This memo covers 11 point defects in crystals that contain sulfur. For each one the table gives defect formation energy and maximum gap near the Fermi level, as calculated with PBEsol in Quantum ESPRESSO.

```
crystal    crystal structure                                                                                   defect  defect formation energy (eV)  max. gap near the Fermi level (eV)
ZrTaS4                     –                                                S-on-Ta antisite, sheet, cell of 36 atoms                         4.524                                 0.3
MgS                   P6_3mc                                                S vacancy (site 2 of 2), cell of 31 atoms                         4.241                                 1.6
Zn2SeS                 P-4m2                      Se vacancy, +2% biaxial strain in the (001) plane, cell of 31 atoms                         3.612                                 1.8
W3SeS5                     –                                         S vacancy (site 5 of 5), sheet, cell of 26 atoms                         3.183                                 1.2
Mg6Te4SeS               C2/m                                               Te vacancy (site 2 of 2), cell of 35 atoms                         2.775                                 0.4
ZnS                      R3m                                               Zn vacancy (site 1 of 5), cell of 29 atoms                         2.434                                 1.9
Cd4Te2SeS               Pmm2                                                             Te vacancy, cell of 31 atoms                         2.148                                 0.9
Ag2S                    Cmcm  S-on-Ag antisite (3-fold site), −1% biaxial strain in the (001) plane, cell of 24 atoms                         1.244                                 0.7
Cd2SeS                    Cm                                                         S interstitial, cell of 37 atoms                         1.144                                 0.6
Zn3TeSeS                P3m1                                                       Te-on-S antisite, cell of 24 atoms                         0.810                                 0.5
Mg2ZnCdS4                R3m                                                      Mg-on-Zn antisite, cell of 32 atoms                        −1.301                                 2.0
```

There is no obvious pattern connecting maximum gap near the Fermi level with defect formation energy in the table. The Mg-on-Zn antisite in Mg2ZnCdS4 comes out on top for maximum gap near the Fermi level with 2.0 eV, while the S-on-Ta antisite in ZrTaS4 sits at the bottom with 0.3 eV. Averaged over the 4 crystals that contain zinc, the maximum gap near the Fermi level is 1.6 eV. The others average 0.8 eV.

We treat the defects as neutral and take the pure elements as the source and sink for exchanged atoms.